**Crystals of three elements: cohesive energies**

Below are cohesive energies for 11 crystals of three elements, as obtained from calculations with PBEsol in VASP 6.6.1. Prior to these calculations, all structures had been relaxed with r2SCAN+D3(BJ). The column for mean atomic mass is computed from the formula alone.

| crystal | structure | mean atomic mass (u) | cohesive energy (eV/atom) |
|---|---|---|---|
| BiTeI | P3m1 | 154 | 2.781 |
| SbTeI | P3m1 | 125 | 2.735 |
| AsTeI | P3m1 | 110 | 2.737 |
| PTeI | P3m1 | 95 | 2.749 |
| SnSeS | P2/m | 77 | 3.694 |
| SiTeS | Ima2 | 63 | 4.007 |
| TeCO | R3m | 52 | 4.873 |
| Si2TeS3 | Cm | 47 | 4.274 |
| SiSeS | P2/m | 46 | 4.268 |
| SeCO | R3m | 36 | 5.155 |
| CSO | R3m | 20 | 5.474 |

Where the mean atomic mass is higher, the cohesive energy is usually lower. Compared with AsTeI, BiTeI has a higher mean atomic mass (154 u against 110 u) but a higher cohesive energy (2.781 eV/atom against 2.737 eV/atom), contrary to the tendency. The 4 crystals that contain iodine have a mean cohesive energy of 2.751 eV/atom. For the others the mean is 4.535 eV/atom.